# Chlorine vacancies and their calculated defect formation energy, maximum gap near the Fermi level and maximum atomic spin moment

The table below lists the defect formation energy, maximum gap near the Fermi level and maximum atomic spin moment of 6 chlorine vacancies, calculated with PBE+D3(BJ) in GPAW.

<table>
<tr><th>crystal</th><th>crystal structure</th><th>defect</th><th>defect formation energy (eV)</th><th>max. gap near the Fermi level (eV)</th><th>max. spin moment of an atom (μB)</th></tr>
<tr><td>HfNCl</td><td>Pmmn</td><td>Cl vacancy, cell of 23 atoms</td><td>4.542</td><td>1.5</td><td>0.12</td></tr>
<tr><td>MgZnCl4</td><td>P2/m</td><td>Cl vacancy (next to 1 Mg and 2 Zn), cell of 23 atoms</td><td>4.013</td><td>2.3</td><td>0.28</td></tr>
<tr><td>HfTiCl8</td><td>P2</td><td>Cl vacancy (site 4 of 4), cell of 29 atoms</td><td>2.918</td><td>2.4</td><td>0.52</td></tr>
<tr><td>AlCl3</td><td>C2/m</td><td>Cl vacancy (site 1 of 2), −1.5% biaxial strain in the (001) plane, cell of 31 atoms</td><td>1.802</td><td>2.4</td><td>0.10</td></tr>
<tr><td>HfCl4</td><td>P2/c</td><td>Cl vacancy (1-fold site), cell of 29 atoms</td><td>3.642</td><td>2.7</td><td>0.33</td></tr>
<tr><td>ZrCl4</td><td>P2/c</td><td>Cl vacancy (2-fold site), cell of 29 atoms</td><td>1.415</td><td>2.8</td><td>0.32</td></tr>
</table>

Of the crystals listed, the Cl vacancy in ZrCl4 has the largest maximum gap near the Fermi level, at 2.8 eV, while the Cl vacancy in HfNCl has the smallest, at 1.5 eV. As a rule, though not without exceptions, a higher defect formation energy goes together with a smaller maximum gap near the Fermi level in this table. One departure from the trend: the Cl vacancy in HfCl4 has a higher defect formation energy than the Cl vacancy in AlCl3 (3.642 eV versus 1.802 eV), while its maximum gap near the Fermi level is larger (2.7 eV versus 2.4 eV). Only neutral defects are considered here, and the energies assume exchange of atoms with the pure elements.